For 10 crystals of four elements, the formation energy and net spin moment per atom were calculated with PBEsol using VASP 6.6.1, and the results are collected in the table below.

| crystal | structure | formation energy (eV/atom) | net moment per atom (μB) |
|---|---|---|---|
| Co2NiCuSn2 | Immm | 0.03 | 0.08 |
| Mn4Co4CO | P4/mmm | -0.05 | 1.57 |
| V2FeCo5N2 | Fmmm | -0.25 | 0.52 |
| Mn2Al2SiGe | P4/nmm | -0.30 | 0.55 |
| EuMnCoAs2 | I-4m2 | -0.69 | 1.37 |
| CoHgPb2O4 | P4/mmm | -0.82 | 0.20 |
| ZrHfCr4N6 | P3m1 | -0.97 | 0.77 |
| Hf3CrMo2N6 | P3m1 | -1.04 | 0.17 |
| LaCrTeO6 | P-31m | -2.00 | 0.22 |
| BaY2CoO5 | Immm | -2.85 | 0.25 |

Of the crystals listed, Mn4Co4CO has the largest net spin moment per atom, at 1.57 μB, and Co2NiCuSn2 the smallest net spin moment per atom, at 0.08 μB. In this table the formation energy and the net spin moment per atom vary without any obvious connection to one another. A mean net spin moment per atom of 1.16 μB is found for the 3 crystals that contain manganese, and one of 0.32 μB for those that do not.